Table of density of states near the Fermi level and Fermi velocity for crystals of space group P3m1

Calculations with r2SCAN, performed in GPAW, provide the density of states near the Fermi level and Fermi velocity of the 9 crystals of space group P3m1 tabulated below. The crystal structures had been relaxed with PBEsol beforehand. Unlike the other columns, the mean atomic mass is derived from the formula alone and not from the calculations.

```json
[
  {"crystal": "AlBSbAs", "mean atomic mass (u)": 58.6, "DOS within 0.2 eV of the Fermi level (states/eV per atom)": 0.225, "mean Fermi velocity (×10⁵ m/s)": 5.4},
  {"crystal": "AlAg", "mean atomic mass (u)": 67.4, "DOS within 0.2 eV of the Fermi level (states/eV per atom)": 0.251, "mean Fermi velocity (×10⁵ m/s)": 8.4},
  {"crystal": "AlCuAg", "mean atomic mass (u)": 66.1, "DOS within 0.2 eV of the Fermi level (states/eV per atom)": 0.293, "mean Fermi velocity (×10⁵ m/s)": 9.4},
  {"crystal": "Ga2SbN", "mean atomic mass (u)": 68.8, "DOS within 0.2 eV of the Fermi level (states/eV per atom)": 0.357, "mean Fermi velocity (×10⁵ m/s)": 5.7},
  {"crystal": "AuSnBi", "mean atomic mass (u)": 174.9, "DOS within 0.2 eV of the Fermi level (states/eV per atom)": 0.445, "mean Fermi velocity (×10⁵ m/s)": 11.3},
  {"crystal": "AlNiCu", "mean atomic mass (u)": 49.7, "DOS within 0.2 eV of the Fermi level (states/eV per atom)": 0.500, "mean Fermi velocity (×10⁵ m/s)": 5.2},
  {"crystal": "CrWCN", "mean atomic mass (u)": 65.5, "DOS within 0.2 eV of the Fermi level (states/eV per atom)": 0.514, "mean Fermi velocity (×10⁵ m/s)": 3.5},
  {"crystal": "VMnSbAs", "mean atomic mass (u)": 75.6, "DOS within 0.2 eV of the Fermi level (states/eV per atom)": 0.551, "mean Fermi velocity (×10⁵ m/s)": 3.1},
  {"crystal": "CuSbS2", "mean atomic mass (u)": 62.4, "DOS within 0.2 eV of the Fermi level (states/eV per atom)": 0.600, "mean Fermi velocity (×10⁵ m/s)": 3.9}
]
```

The density of states near the Fermi level ranges from 0.225 states/eV per atom for AlBSbAs to 0.600 states/eV per atom for CuSbS2. Crystals with a higher Fermi velocity tend to have a lower density of states near the Fermi level, although the relation is not strict.

The trend does not hold for all pairs. The Fermi velocity of AuSnBi is higher than that of AlBSbAs (11.3 ×10⁵ m/s against 5.4 ×10⁵ m/s), but its density of states near the Fermi level is higher (0.445 states/eV per atom against 0.225 states/eV per atom). Separating out the 4 crystals that contain aluminium gives a mean density of states near the Fermi level of 0.317 states/eV per atom for this subset and 0.493 states/eV per atom for the others.